Calculated effective electron mass and minimum direct gap for crystals that contain lithium

The table lists effective electron mass and minimum direct gap for 12 crystals that contain lithium, calculated with r2SCAN in GPAW 26.7.0. The crystal structures had been relaxed with PBE before these calculations. The mean atomic mass follows directly from the formula and is not a calculated value.

| crystal | structure | electron mass (mₑ) | minimum direct gap (eV) | mean atomic mass (u) |
|---|---|---|---|---|
| LiSiBO4 | I-4 | 0.556 | 7.65 | 15.7 |
| LiGeBO4 | I-4 | 0.584 | 5.55 | 22.1 |
| LiGaF4 | R-3m | 0.602 | 5.35 | 25.4 |
| LiPN2 | I-42d | 0.446 | 5.18 | 16.5 |
| Li8TiGeO8 | Amm2 | 1.129 | 5.06 | 16.9 |
| LiScAs2O7 | C2 | 0.594 | 4.26 | 28.5 |
| NaLiTa2O6 | R3 | 0.923 | 3.81 | 48.8 |
| KLiTa2O6 | R3 | 0.676 | 3.14 | 50.4 |
| Li6Br3N | I4/m | 0.360 | 2.89 | 29.5 |
| LiTa2AuO6 | R3 | 1.345 | 2.06 | 66.2 |
| LiPbI3 | cubic perovskite | 0.180 | 1.68 | 119.0 |
| LiScBi2O7 | C2 | 0.512 | 1.14 | 52.9 |

The effective electron mass spans 0.180 mₑ (LiPbI3) to 1.345 mₑ (LiTa2AuO6). The minimum direct gap and the effective electron mass show no clear relation in this table. Mean effective electron mass: 0.981 mₑ for the 3 crystals that contain tantalum, 0.551 mₑ for the rest.